The table below lists the change in volume per atom and maximum gap near the Fermi level of 13 point defects in crystals that contain carbon, as calculated with PBE in GPAW.

```
crystal    crystal structure                                                              defect  change in volume (%)  max. gap near the Fermi level (eV)
SnC              zinc blende                                                             12.5% B                 -8.10                                 0.7
GeC                   P6_3mc                                           B-doped, cell of 36 atoms                 -2.67                                 1.8
TiC              zinc blende                                                               25% N                 -2.54                                 0.4
Cs4PdPtC4              P-3m1                                                            8.33% Ba                 -1.99                                 1.4
SiC7                   P-42m  H-doped, +0.8% biaxial strain in the (001) plane, cell of 32 atoms                 -1.05                                 1.6
SiC                   P6_3mc                     25% N, −1.5% biaxial strain in the (0001) plane                 -0.77                                 1.6
SiPbC2                   R3m  Sb-doped, −1% biaxial strain in the (0001) plane, cell of 28 atoms                  0.13                                 0.6
SnC7                   P-43m                                          Sb-doped, cell of 32 atoms                  0.28                                 0.9
ZnGeSeC           I2_12_12_1                       25% Ga, +3% biaxial strain in the (100) plane                  0.34                                 0.3
TiSi5C6                 P3m1                                          Sb-doped, cell of 48 atoms                  0.90                                 1.3
C                    diamond                                           O-doped, cell of 32 atoms                  2.37                                 1.5
Si2GeC3                 P3m1                                                              25% Al                  2.87                                 1.3
GeSnC2                  P3m1                                                              25% Sb                  4.55                                 0.6
```

Of all entries, the maximum gap near the Fermi level is largest for B-doped GeC and smallest for ZnGeSeC with 25% Ga, the values being 1.8 eV and 0.3 eV respectively. The maximum gap near the Fermi level does not appear to follow the change in volume per atom in any systematic way for the crystals listed here. For the subset of 3 crystals that contain tin, the average maximum gap near the Fermi level amounts to 0.7 eV, whereas the other crystals give an average of 1.2 eV.